**Crystals of space group R-3 and their calculated minimum direct gap and formation energy**

Gathered in the table are 9 crystals of space group R-3, together with their minimum direct gap and formation energy as calculated with the unnamed code using r2SCAN.

| crystal | minimum direct gap (eV) | formation energy (eV/atom) |
|---|---|---|
| Sc6TeO12 | 4.312 | -3.342 |
| ScAl3O6 | 5.812 | -3.319 |
| MgTiO3 | 4.074 | -3.244 |
| GaInF6 | 5.595 | -2.859 |
| ScInO3 | 4.100 | -2.824 |
| Sr2ScBiO6 | 2.715 | -2.674 |
| MgSnO3 | 3.738 | -2.309 |
| SnPb3O6 | 1.772 | -1.304 |
| ZnGeS3 | 1.470 | -0.451 |

On the whole, the minimum direct gap and the formation energy move in opposite directions: where the minimum direct gap is larger, the formation energy is usually lower. One pair that goes against it is ScAl3O6 and Sc6TeO12. Although ScAl3O6 has the larger minimum direct gap, 5.812 eV compared with 4.312 eV, its formation energy of -3.319 eV/atom is higher than the -3.342 eV/atom of Sc6TeO12. At one end of the range of formation energies stands ZnGeS3 with -0.451 eV/atom, at the other Sc6TeO12 with -3.342 eV/atom.